Calculated elastic constant C44, Debye temperature and lattice parameter a of crystals of space group I4/mmm that contain mercury

Using Quantum ESPRESSO at the PBEsol level, the elastic constant C44, Debye temperature and lattice parameter a were obtained for 9 crystals of space group I4/mmm that contain mercury. They are listed below.

```
crystal  C44 (GPa)  elastic Debye temperature (K)   a (Å)
Cs2HgO2          8                            138  4.3774
Rb2HgO2          9                            174  4.1167
Ba2Hg           10                            125  4.1519
K2HgO2          11                            216  3.8778
Sr2Hg           13                            158  3.9705
Na2HgO2         14                            265  3.4070
Sr2HgN2         25                            292  3.8321
Mg2HgO3         54                            387  3.1851
Hf2Hg          100                            222  3.2973
```

The elastic constant C44 ranges from 8 GPa for Cs2HgO2 to 100 GPa for Hf2Hg. On the whole, the elastic constant C44 is lower where the lattice parameter a is larger.

Compare Ba2Hg with Rb2HgO2: the lattice parameter a is 4.1519 Å and 4.1167 Å respectively, so Ba2Hg has the larger lattice parameter a, yet its elastic constant C44 is higher (10 GPa against 9 GPa). In the series Na2HgO2 14 GPa, K2HgO2 11 GPa, Rb2HgO2 9 GPa, Cs2HgO2 8 GPa, only one element changes, going down a group, and the elastic constant C44 falls at each step.